## Calculated lattice parameter c, volume per atom, minimum direct gap and density for crystals with the rutile structure

The table below lists the lattice parameter c, volume per atom, minimum direct gap and density of 7 crystals with the rutile structure, which I calculated with PBE+D4 in CP2K 2026.2.

| crystal | c (Å) | volume per atom (Å³) | minimum direct gap (eV) | density (g/cm³) |
|---|---|---|---|---|
| SiO2 | 2.69 | 7.91 | 5.146 | 4.20 |
| MgH2 | 3.00 | 9.99 | 4.630 | 1.46 |
| MgF2 | 3.14 | 11.49 | 6.578 | 3.00 |
| ZnF2 | 3.19 | 12.07 | 3.467 | 4.74 |
| CdF2 | 3.58 | 15.86 | 2.868 | 5.25 |
| CaF2 | 3.62 | 16.47 | 6.687 | 2.62 |
| HgF2 | 4.02 | 17.32 | 1.079 | 7.62 |

Ordering the table by lattice parameter c gave the same sequence as ordering it by volume per atom, without a single exception. Down one group, the volume per atom increased at each step, as the series ZnF2 12.07 Å³, CdF2 15.86 Å³, HgF2 17.32 Å³ showed.